Crystals that contain oxygen: calculated volume per atom and band gap

The table below summarises the volume per atom and band gap of 11 crystals that contain oxygen. All values were obtained from LDA calculations performed in CP2K.

```
crystal,volume per atom (Å³),band gap (eV)
Mg3ZnO4 (P4/mmm),9.3,2.5
ZrO2 (C2/m),14.4,4.4
IClO (R-3),24.2,0.8
CuO (P4_2/mmc),10.5,0.0
TiGe3O8 (P3m1),20.9,3.6
Na2ZnSnO4 (C2/m),10.9,1.8
MoSeO4 (Cmmm),11.3,0.0
CdCu5O6 (Cm),11.5,0.0
ZrSnPb2O6 (Amm2),13.6,2.1
Zn2SeO (P-4m2),16.0,0.0
TiAlBi2O6 (Fm-3m),11.2,0.0
```

The volume per atom and the band gap do not appear to be related in any systematic way here.